Crystals that contain indium: volumes per atom

For 9 crystals that contain indium, the table gives the volumes per atom. These are calculated values, obtained with SevenNet-0+D3(BJ) in SevenNet. The mean atomic mass is not a calculated result. It follows directly from the chemical formula.

\begin{tabular}{lrr}
\hline
crystal & volume per atom (Å³) & mean atomic mass (u) \\
\hline
GaIn3Te2Se2 (P3m1) & 31.1 & 103 \\
GaInSeS (R3m) & 25.3 & 74 \\
InCuO2 (R-3m) & 13.9 & 53 \\
ScAlIn2O6 (Cm) & 12.0 & 40 \\
In2S3 (Imm2) & 25.4 & 65 \\
GaInAs2 (R3m) & 25.7 & 84 \\
In4SeS5 (C2) & 22.7 & 70 \\
GaIn3O6 (R-3) & 12.2 & 51 \\
In2SeS (P-6m2) & 27.7 & 85 \\
\hline
\end{tabular}

Of all entries, GaIn3Te2Se2 has the largest volume per atom (31.1 Å³) and ScAlIn2O6 has the smallest volume per atom (12.0 Å³). The volume per atom mostly follows the mean atomic mass. Crystals whose mean atomic mass is higher generally show a larger volume per atom.

GaInSeS runs against this trend. Its mean atomic mass is higher than that of In2S3 (74 u against 65 u), yet its volume per atom is smaller (25.3 Å³ against 25.4 Å³). A mean volume per atom of 12.7 Å³ is found for the 3 crystals that contain oxygen, against 26.3 Å³ for the remaining ones.